## Calculated band gaps for crystals that contain sulfur

Here are 13 crystals that contain sulfur. The columns show band gaps. These are calculated values. The method is HSE06, and the program is VASP. Before these calculations, the structures were relaxed. The method for that step was rVV10. The mean atomic mass comes straight from the chemical formula. It is not part of the calculations.

```
crystal,mean atomic mass (u),band gap (eV)
GaNiS2Br2 (Pmm2),58.7,0.0
VSnS4 (P2/m),49.6,0.0
GeSb2Te2S2 (R3m),90.8,0.7
Ge4Sn4Te9S3 (P1),100.5,0.8
GeS (R3m),52.3,0.9
MoS3 (P2_1/m),48.0,1.0
CdSn5S6 (Pm),74.9,1.1
Ge4TeSeS2 (Pm),70.2,1.2
Ge3SnSe3S (Pm),75.7,1.4
Si4Sn4Te9S3 (P1),91.6,1.5
SnS (Pnma),75.4,1.5
WS2 (P6_3/mmc),82.7,1.6
GeS (Pnma),52.3,2.0
```

There is no clear trend between the band gap and the mean atomic mass. High and low values are mixed.